### Table of density, effective hole mass, lattice parameter a and minimum direct gap for crystals of space group P4mm that contain oxygen

The density, effective hole mass, lattice parameter a and minimum direct gap reported here for 6 crystals of space group P4mm that contain oxygen are calculated values. I obtained them with SCAN, as implemented in VASP, and list them in the table.

| crystal | density (g/cm³) | hole mass (mₑ) | a (Å) | minimum direct gap (eV) |
|---|---|---|---|---|
| ZrTiSn2O6 | 5.79 | 0.50 | 3.928 | 2.2 |
| HfSnO3 | 8.28 | 0.52 | 4.038 | 2.4 |
| SrTaNO2 | 7.74 | 0.53 | 3.960 | 1.9 |
| HfTiPb2O6 | 9.19 | 0.54 | 5.621 | 3.2 |
| ZrTiPb2O6 | 7.93 | 0.54 | 4.006 | 2.5 |
| HfGeO3 | 7.39 | 0.73 | 3.990 | 2.7 |

I find the largest lattice parameter a for HfTiPb2O6 (5.621 Å) and the smallest lattice parameter a for ZrTiSn2O6 (3.928 Å). The lattice parameter a and the density broadly go together in this table. A larger lattice parameter a usually comes with a higher density. This does not hold for HfGeO3 and SrTaNO2. Although HfGeO3 has the larger lattice parameter a (3.990 Å against 3.960 Å), its density (7.39 g/cm³) is lower than that of SrTaNO2 (7.74 g/cm³). A similar lattice parameter a does not imply a similar density here. The lattice parameter a of ZrTiSn2O6 is 3.928 Å and that of SrTaNO2 is 3.960 Å, but their densities are 5.79 g/cm³ and 7.74 g/cm³. The present results do not establish that every crystal considered here can be synthesized. Some of them are known only from calculations.